# Shear modulus, elastic constant C13, Debye temperature and elastic constant C11 computed for crystals of two elements

For 16 crystals of two elements, the table reports the shear modulus, elastic constant C13, Debye temperature and elastic constant C11, computed at the PET-MAD-S 1.6 level in UPET.

```
crystal,structure,shear modulus (GPa),C13 (GPa),elastic Debye temperature (K),C11 (GPa)
Lu2Y,R-3m,16.2,23.4,152,65.7
WP,I4_1md,112.4,179.7,412,412.4
ZnCu6,R-3m,49.9,80.1,346,212.2
Mg3P2,P-3m1,34.8,31.0,479,131.2
Ge5Pb,I-4m2,28.6,39.5,243,95.2
Si3Sn,P-4m2,41.6,51.5,393,133.1
SrIn2,P6/mmm,26.1,21.4,225,98.0
SiGe,R3,53.8,35.8,432,154.1
Pt5Rh,P4/mmm,47.7,192.4,212,299.8
Al5Pd,I4/mcm,49.4,62.8,456,158.5
Th3Al2,P4/mbm,21.1,57.0,169,105.2
ZnO,P4_2/mnm,34.5,127.5,365,157.6
WC,wurtzite,36.8,243.6,247,287.9
Hf3Ru2,P6_3/m,31.2,114.2,197,176.1
InPd5,R32,39.7,110.2,250,213.7
NbC,NiAs type,148.2,201.5,650,474.0
```

Across the table, the elastic constant C11 mostly rises with the elastic constant C13, though not in every case. One case that departs from this is Th3Al2, whose elastic constant C13 of 57.0 GPa exceeds the 35.8 GPa of SiGe, while its elastic constant C11 of 105.2 GPa is lower than the 154.1 GPa of SiGe. Within the table, the elastic constant C13 is highest for WC, at 243.6 GPa, and lowest for SrIn2, at 21.4 GPa.